**Data on point defects in crystals that contain potassium: maximum atomic spin moment and maximum gap near the Fermi level**

The table lists the maximum atomic spin moment and maximum gap near the Fermi level of 11 point defects in crystals that contain potassium, calculated with PBE in GPAW.

| crystal | crystal structure | defect | max. spin moment of an atom (μB) | max. gap near the Fermi level (eV) |
|---|---|---|---|---|
| K2IBr | P4/mmm | Te-doped, cell of 32 atoms | 0.289 | 2.4 |
| K2PtBr4 | P4/mmm | 12.5% Se, +2.4% biaxial strain in the (001) plane | 0.274 | 0.8 |
| K4Br3Cl | Pm-3m | Se-doped, cell of 32 atoms | 0.349 | 3.2 |
| CsRbK2I2Br2 | I-4m2 | K vacancy (next to 4 Br and 2 I), cell of 31 atoms | 0.070 | 4.0 |
| KSbS2 | C2/c | S-on-Sb antisite, cell of 32 atoms | 0.239 | 0.9 |
| KBr | R-3m | Se-doped, −2.4% biaxial strain in the (111) plane, cell of 32 atoms | 0.347 | 3.3 |
| K4NaCl5 | R-3m | Se-doped, cell of 30 atoms | 0.352 | 3.5 |
| KNaSb2O6 | R3 | Sb vacancy (site 1 of 2), cell of 29 atoms | 0.531 | 1.4 |
| KAgGeF6 | F-43m | Al-doped, cell of 36 atoms | 0.202 | 2.6 |
| KNaLi2Se2 | P4mm | Sb-doped, cell of 24 atoms | 0.248 | 1.1 |
| K4ZnAs2 | R-3m | As-on-Zn antisite, cell of 28 atoms | 0.138 | 0.5 |

The largest maximum atomic spin moment in the table belongs to the Sb vacancy in KNaSb2O6, at 0.531 μB, and the smallest to the K vacancy in CsRbK2I2Br2, at 0.070 μB. No clear connection between the maximum gap near the Fermi level and the maximum atomic spin moment appears in these data. The mean maximum atomic spin moment is 0.377 μB for the 3 crystals that contain sodium and 0.238 μB for the others.